### Computed elastic constant C44 and volume per atom of crystals that contain aluminium

All 11 crystals that contain aluminium in the table were calculated in UPET 0.3.1 with PET-OMat-S, and the elastic constant C44 and volume per atom given are the resulting values.

| crystal | structure | C44 (GPa) | volume per atom (Å³) |
|---|---|---|---|
| TiAl2 | fluorite | 21 | 19.9 |
| Al4Sb3As | R3m | 26 | 28.5 |
| Al6GaSb7 | I-4m2 | 36 | 30.2 |
| Al2Cu2Ag | R-3m | 41 | 14.6 |
| Ta6Al7 | R-3m | 71 | 16.3 |
| TiAlRh2 | P4/mmm | 76 | 14.4 |
| TiAlO3 | R3c | 84 | 9.8 |
| AlFeCo3Pd3 | P-4m2 | 85 | 13.1 |
| Y2AlN3 | P-3m1 | 94 | 12.6 |
| Ta4AlGeC2 | P-6m2 | 140 | 14.4 |
| GaAlN2 | P4/mmm | 229 | 9.1 |

In this set, TiAl2 has the lowest elastic constant C44, at 21 GPa, and GaAlN2 the highest elastic constant C44, at 229 GPa. Crystals with a higher elastic constant C44 mostly show a smaller volume per atom, with some exceptions. One exception is Ta4AlGeC2 against TiAlO3: Ta4AlGeC2 has the higher elastic constant C44 (140 GPa against 84 GPa), yet its volume per atom is larger, at 14.4 Å³ compared with 9.8 Å³. The same happens with Al6GaSb7 and TiAl2: Al6GaSb7 has the higher elastic constant C44 (36 GPa vs 21 GPa), while its volume per atom (30.2 Å³) is larger than that of TiAl2 (19.9 Å³).